The values in the table come from r2SCAN calculations in the unnamed code and give the density and formation energy of 11 crystals of space group Pm that contain germanium. Unlike the other values, the mean atomic mass follows from the formula and requires no calculation.

```
crystal        density (g/cm³)  formation energy (eV/atom)  mean atomic mass (u)
Ni8Si3Ge5                7.457                     -0.3302                 57.31
Si7GeC8                  3.603                     -0.2656                 22.83
Nb3Ir3Si2GeSn           10.576                     -0.3912                110.29
Ge2SnPb                  6.494                      0.1669                117.79
PdPt7Si7Ge              11.877                     -0.6506                108.83
Ge5Sn3                   5.483                      0.0592                 89.91
Pt7IrSi6Ge2             12.720                     -0.6482                116.97
Ni2Pd2SiGe3              8.295                     -0.3588                 72.03
Ni2Ru2Si2GeSn            8.196                     -0.3332                 70.88
IrRu7Si6Ge2              9.139                     -0.5103                 75.84
Ni2PdRuSi2Ge2            7.972                     -0.3973                 65.79
```

Where the formation energy is higher, the density is mostly lower. The tendency does not hold for Ge2SnPb and Si7GeC8. With 0.1669 eV/atom against -0.2656 eV/atom, Ge2SnPb has the higher formation energy, yet its density is higher: 6.494 g/cm³ against 3.603 g/cm³. The density ranges from 3.603 g/cm³ for Si7GeC8 to 12.720 g/cm³ for Pt7IrSi6Ge2. The 3 crystals that contain iridium have a mean density of 10.812 g/cm³, the others a mean of 7.422 g/cm³.